Calculated Sommerfeld coefficient and maximum lasting d-shell moment of crystals of three elements

Calculations with PBEsol+DMFT in w2dynamics gave the Sommerfeld coefficient and maximum lasting d-shell moment of the 20 crystals of three elements in this table. The geometries come from an earlier relaxation with another method, r2SCAN. The calculations assume a paramagnet at 600 K.

```
crystal	structure	Sommerfeld coefficient γ (mJ/(K²·mol of atoms))	max. lasting moment of a d shell (μB)
ZrFeCo	Imma	7.9	1.07
Co3Ni3Ir	R3m	12.8	0.97
TiV3Mo8	P-4m2	5.2	0.91
Co3InN	Pm-3m	7.1	0.57
Hf5TiSi4	P4/m	2.0	0.34
IrRuO4	P-42_1m	1.7	0.33
Ga4Co3Ir	Im-3m	2.5	0.26
Al4CoIr2	R-3m	1.7	0.26
Al2CoIr	Heusler	1.6	0.25
Hf2TiN3	P2_1/m	0.9	0.14
V2GeC	P6_3/mmc	2.0	0.14
AlCoGe	half-Heusler	1.9	0.14
Ni2Pt2W	C2/m	1.9	0.10
TaMoSi	P-62m	0.8	0.09
YCuO3	cubic perovskite	0.6	0.09
Ti2WSi2	P4/mbm	0.8	0.08
NiCu2Sn	Amm2	1.2	0.07
TaAlNi2	Heusler	1.4	0.07
NbSiC2	R3m	1.2	0.07
AlNi5As	P4/mmm	0.5	0.02
```

Of these, ZrFeCo has the largest maximum lasting d-shell moment (1.07 μB) and AlNi5As the smallest maximum lasting d-shell moment (0.02 μB). Crystals with a larger maximum lasting d-shell moment mostly have a larger Sommerfeld coefficient. Compare IrRuO4 and V2GeC: IrRuO4 has the larger maximum lasting d-shell moment (0.33 μB, 0.14 μB), but the smaller Sommerfeld coefficient (1.7 mJ/(K²·mol of atoms), 2.0 mJ/(K²·mol of atoms)). Another exception follows from Al2CoIr and Ni2Pt2W. Although Al2CoIr has a larger maximum lasting d-shell moment (0.25 μB, against 0.10 μB for Ni2Pt2W), its Sommerfeld coefficient is smaller: 1.6 mJ/(K²·mol of atoms) against 1.9 mJ/(K²·mol of atoms). The 7 crystals that contain cobalt have a mean maximum lasting d-shell moment of 0.50 μB, the others one of 0.19 μB.